Crystals of the CdI2 type: elastic constant C12, elastic constant C11, lattice parameter a and elastic constant C33

The table below lists the elastic constant C12, elastic constant C11, lattice parameter a and elastic constant C33 of 10 crystals of the CdI2 type, calculated with PBE+D3(BJ) in VASP.

\begin{tabular}{lrrrr}
\hline
crystal & C12 (GPa) & C11 (GPa) & a (Å) & C33 (GPa) \\
\hline
VS2 & 32.22 & 195.9 & 3.139 & 57.60 \\
WS2 & 9.25 & 205.6 & 3.181 & 51.73 \\
VCl2 & 22.70 & 82.7 & 3.606 & 27.84 \\
VBr2 & 19.76 & 70.8 & 3.782 & 25.75 \\
TiTe2 & 24.04 & 89.3 & 3.696 & 63.24 \\
VI2 & 17.10 & 63.8 & 4.046 & 25.27 \\
HfO2 & 82.67 & 369.5 & 3.227 & 33.11 \\
HfS2 & 27.14 & 146.5 & 3.598 & 44.17 \\
MgBr2 & 16.46 & 61.1 & 3.814 & 21.93 \\
NbS2 & 33.10 & 176.6 & 3.318 & 67.48 \\
\hline
\end{tabular}

The largest lattice parameter a in the table belongs to VI2, at 4.046 Å, while the smallest is that of VS2, at 3.139 Å. A tendency can be observed for the elastic constant C11 to be lower in crystals whose lattice parameter a is larger, though not without exceptions. HfO2 departs from this tendency: its lattice parameter a is larger than that of VS2 (3.227 Å against 3.139 Å), yet its elastic constant C11 is higher (369.5 GPa against 195.9 GPa). In the sequence VCl2 3.606 Å, VBr2 3.782 Å, VI2 4.046 Å, where only one element changes down a group, each step brings a rise in the lattice parameter a.